In this experiment the maximum gap near the Fermi level and distance to the site's neighbours of 10 point defects in crystals that contain tellurium were computed with r2SCAN, and GPAW was used for all runs. The table collects the results.

| crystal | crystal structure | defect | max. gap near the Fermi level (eV) | mean distance to neighbours (Å) |
|---|---|---|---|---|
| PtTe2 | – | 7.14% P, sheet | 0.38 | 2.387 |
| ZnCdHgTe3 | P3m1 | In-doped, cell of 24 atoms | 0.43 | 2.876 |
| Cd2TeSe | R3m | 25% P | 0.73 | 2.518 |
| BaTe2 | I4/mcm | 12.5% Cs | 0.83 | 3.770 |
| Rb2TeSe4 | C2/m | 25% Nb | 0.43 | 2.510 |
| NaAlTeS | Pmm2 | As-doped, cell of 32 atoms | 0.30 | 2.435 |
| Ga2Te5 | I4/m | Ge-doped, cell of 28 atoms | 0.64 | 2.742 |
| ZnHgTeS | R3m | Li-doped, cell of 28 atoms | 0.60 | 2.549 |
| Zn2TeS | P3m1 | 25% Al | 0.73 | 2.684 |
| Cd4Te3Se | R3m | Sb-doped, cell of 32 atoms | 0.84 | 2.771 |

As a rule, where the distance to the site's neighbours is larger, the maximum gap near the Fermi level is larger too. The distance to the site's neighbours of In-doped ZnCdHgTe3 is larger than that of Cd2TeSe with 25% P, 2.876 Å compared with 2.518 Å, and still its maximum gap near the Fermi level is smaller: 0.43 eV for In-doped ZnCdHgTe3, 0.73 eV for Cd2TeSe with 25% P. In the distance to the site's neighbours column, the top value is found for BaTe2 with 12.5% Cs and the bottom value for PtTe2 with 7.14% P, 3.770 Å and 2.387 Å respectively. Close agreement in distance to the site's neighbours between Cd2TeSe with 25% P and Rb2TeSe4 with 25% Nb, at 2.518 Å and 2.510 Å, is not matched in maximum gap near the Fermi level, which comes to 0.73 eV and 0.43 eV respectively.